I calculated the volume per atom and minimum direct gap of 10 crystals that contain titanium with PBE+U. The program used was Quantum ESPRESSO. The results are collected in the table.

<table>
<tr><th>crystal</th><th>structure</th><th>volume per atom (Å³)</th><th>minimum direct gap (eV)</th></tr>
<tr><td>Ti2N2O</td><td>Cmc2_1</td><td>16.9</td><td>2.33</td></tr>
<tr><td>BaTiO3</td><td>P4mm</td><td>13.4</td><td>2.52</td></tr>
<tr><td>SrTiO3</td><td>R3m</td><td>12.4</td><td>2.62</td></tr>
<tr><td>SrTiO3</td><td>cubic perovskite</td><td>12.4</td><td>2.62</td></tr>
<tr><td>HfTiPb2O6</td><td>Pmm2</td><td>14.0</td><td>2.62</td></tr>
<tr><td>CaTiO3</td><td>cubic perovskite</td><td>11.7</td><td>2.79</td></tr>
<tr><td>HfTiPb2O6</td><td>P4mm</td><td>13.9</td><td>2.87</td></tr>
<tr><td>TiC2O6</td><td>C222</td><td>11.7</td><td>2.87</td></tr>
<tr><td>PbTiO3</td><td>P4mm</td><td>14.1</td><td>2.90</td></tr>
<tr><td>TiGe2O6</td><td>C222</td><td>18.2</td><td>4.03</td></tr>
</table>

In this table, the volume per atom and the minimum direct gap are not clearly related. The minimum direct gap ranges from 2.33 eV for Ti2N2O to 4.03 eV for TiGe2O6.